# Calculated density of states near the Fermi level and work function of films with (111) faces

For each of 11 films with (111) faces, the table gives the density of states near the Fermi level and work function, computed with r2SCAN using the GPAW code. Before any of these values were calculated, the structures were relaxed using PBE.

| crystal | crystal structure | film | DOS within 0.2 eV of the Fermi level (states/eV per atom) | work function (eV) |
|---|---|---|---|---|
| Ag(111) | fcc | 12.0 Å | 0.279 | 4.4 |
| Be2B(111) | antifluorite | 10.6 Å | 0.293 | 4.5 |
| NiSi2(111) | fluorite | 15.7 Å | 0.312 | 4.7 |
| TiH2(111) | – | 8 Å, H at the surface | 0.640 | 4.1 |
| W(111) | bcc | 7.4 Å | 0.937 | 4.3 |
| Ga2Au(111) | antifluorite | 14.3 Å | 0.385 | 4.4 |
| Ir(111) | fcc | 11.2 Å | 1.098 | 5.5 |
| AlAg(111) | – | 10 Å, Al at the surface | 0.356 | 4.3 |
| CoSi2(111) | fluorite | 18.6 Å | 0.467 | 5.2 |
| Au(111) | fcc | 9.6 Å | 0.294 | 5.2 |
| AlGaAu(111) | – | 7 Å, Al at the surface | 0.401 | 4.3 |

Of all the crystals here, Ir(111) has the largest work function, at 5.5 eV, and TiH2(111) the smallest work function, at 4.1 eV. There is no obvious pattern linking the work function to the density of states near the Fermi level in this set.